Table: volume per atom and density of crystals of three elements

For 7 crystals of three elements, the volume per atom and density were calculated with MACE-MPA-0 using MACE 0.3.16. The results are tabulated below. The mean atomic mass in the table was not calculated in these runs. It follows from the formula.

\begin{tabular}{lrrrr}
\hline
crystal & structure & volume per atom (Å³) & mean atomic mass (u) & density (g/cm³) \\
\hline
CoNi4Si10 & I4/m & 13.309 & 38.30 & 4.8 \\
Ti3MoSi4 & Pm & 14.552 & 43.99 & 5.0 \\
Cu4ICl3 & P-43m & 22.051 & 60.93 & 4.6 \\
AlInSe3 & R-3c & 23.478 & 75.74 & 5.4 \\
Ti2NbMo3 & Cmmm & 16.295 & 79.42 & 8.1 \\
CsTlBr3 & cubic perovskite & 41.008 & 115.40 & 4.7 \\
BaHfSe2 & R3m & 34.767 & 118.44 & 5.7 \\
\hline
\end{tabular}

The table showed a tendency for the mean atomic mass to be higher in crystals whose volume per atom was larger. Against this tendency, the mean atomic mass of Cu4ICl3 (60.93 u) was lower than that of Ti2NbMo3 (79.42 u), even though Cu4ICl3 had the larger volume per atom (22.051 Å³ against 16.295 Å³). CsTlBr3 came out with the largest volume per atom (41.008 Å³), while CoNi4Si10 had the smallest volume per atom (13.309 Å³).